Below are volume per atom, elastic constant C33 and elastic constant C13 of 8 crystals that contain gallium, calculated with r2SCAN using the unnamed plane-wave code.

```
crystal	volume per atom (Å³)	C33 (GPa)	C13 (GPa)
GaBSb2 (P3m1)	23.185	181.3	28.0
Ga2InP3 (P6_3mc)	22.043	178.9	35.9
AlGa3In2N6 (P3m1)	12.573	355.3	98.3
GaIn3O6 (R-3)	12.387	181.0	79.1
ScGaCu2O4 (P-3m1)	11.806	450.4	107.4
GaInO3 (R-3)	11.127	296.7	126.6
YAlGaInO6 (R3)	10.661	213.2	89.4
ScGaN2 (P4/mmm)	10.525	353.8	139.6
```

ScGaCu2O4 has the highest elastic constant C33 (450.4 GPa), Ga2InP3 the lowest (178.9 GPa). The elastic constant C33 and the elastic constant C13 tend to move together: higher elastic constant C33, higher elastic constant C13. Compare AlGa3In2N6 and GaInO3: the elastic constant C33 of AlGa3In2N6 is higher (355.3 GPa against 296.7 GPa), while its elastic constant C13 is lower (98.3 GPa against 126.6 GPa). Another exception is ScGaCu2O4 against ScGaN2. The elastic constant C33 of ScGaCu2O4 is higher, 450.4 GPa against 353.8 GPa, but its elastic constant C13 of 107.4 GPa is lower than the 139.6 GPa of ScGaN2. The elastic constant C33 of GaBSb2 and GaIn3O6 is nearly the same, 181.3 GPa vs 181.0 GPa, while the elastic constant C13 is 28.0 GPa vs 79.1 GPa.